This table collects 7 crystals of space group C2 together with their density and mean nearest-neighbour distance. The values come from calculations with PET-OMAD-S, run in UPET. The mean atomic mass in the table is not a result of the calculations. It follows directly from the chemical formula.

| crystal | density (g/cm³) | mean atomic mass (u) | mean nearest-neighbour distance (Å) |
|---|---|---|---|
| SiO2 | 1.927 | 20 | 1.62 |
| GeO2 | 2.959 | 35 | 1.75 |
| SnO2 | 3.129 | 50 | 1.95 |
| Rb2NaTi2AgO6 | 4.551 | 41 | 2.08 |
| ZrHf2TiNb2N6 | 9.775 | 64 | 2.17 |
| Ta2NbAl2W3 | 13.693 | 133 | 2.59 |
| CsRbGeI3Br3 | 4.641 | 101 | 2.87 |

The mean nearest-neighbour distance runs from 1.62 Å for SiO2 up to 2.87 Å for CsRbGeI3Br3. Crystals with a larger mean nearest-neighbour distance mostly have a higher mean atomic mass as well. Here is one case that does not fit: the mean nearest-neighbour distance is 2.08 Å for Rb2NaTi2AgO6 and 1.95 Å for SnO2, while the mean atomic mass is 41 u for Rb2NaTi2AgO6 and 50 u for SnO2, so Rb2NaTi2AgO6 has the lower mean atomic mass of the two. For SiO2 1.62 Å, GeO2 1.75 Å, SnO2 1.95 Å, where one element moves down its group and the rest stays the same, the mean nearest-neighbour distance grows from each crystal to the next.